**Calculated ionisation energy, electron affinity and band gap for films with (001) faces**

The table lists ionisation energy, electron affinity and band gap for 7 films with (001) faces. All values were calculated with HSE06@PBE in GPAW. Relaxation of the structures was done earlier, with PBE.

| crystal | crystal structure | film | ionisation energy (eV) | electron affinity (eV) | band gap (eV) |
|---|---|---|---|---|---|
| Na3HF2(001) | C2/m | 12.7 Å | 5.462 | 0.73 | 4.73 |
| Rb2KI3(001) | – | 11 Å, Rb at the surface | 6.170 | 1.37 | 4.80 |
| BaI2(001) | Pnma | 5.4 Å | 7.382 | 2.18 | 5.20 |
| MgS(001) | – | 10 Å, Mg at the surface | 6.271 | 2.31 | 3.96 |
| SiGe4(001) | C2/m | 5.5 Å, H-capped | 5.577 | 2.83 | 2.75 |
| SiO2(001) | rutile | 5.4 Å | 9.265 | 3.19 | 6.07 |
| MgTa2O6(001) | P4_2/mnm | 18.5 Å | 8.798 | 4.08 | 4.71 |

The largest electron affinity is that of MgTa2O6(001), at 4.08 eV. The smallest electron affinity is that of Na3HF2(001), at 0.73 eV. A higher ionisation energy mostly goes with a larger electron affinity in this table. Compare BaI2(001) with SiGe4(001). BaI2(001) has the higher ionisation energy (7.382 eV against 5.577 eV), but its electron affinity is smaller (2.18 eV against 2.83 eV).